# Crystals that contain rhodium and their degree of spin polarisation near the Fermi level and shear modulus

In this section I turn to 6 crystals that contain rhodium. Their degree of spin polarisation near the Fermi level and shear modulus, as listed below, come from calculations with PBE that I carried out in VASP.

```
crystal,structure,degree of spin polarisation (%),shear modulus (GPa)
Zn2RhRu,Heusler,47,60.93
MnRh,CsCl type,80,84.43
CuRh,CsCl type,32,46.28
Co3Rh,Cu3Au type,54,94.59
CuRh,Pmma,14,58.53
FeRh,CsCl type,80,77.27
```

A higher degree of spin polarisation near the Fermi level goes, in most cases, with a higher shear modulus. I note an exception in FeRh and Co3Rh. Although FeRh has a higher degree of spin polarisation near the Fermi level (80 %) than Co3Rh (54 %), its shear modulus of 77.27 GPa is lower than the 94.59 GPa found for Co3Rh. The shear modulus ranges from 46.28 GPa for CuRh (CsCl type) to 94.59 GPa for Co3Rh.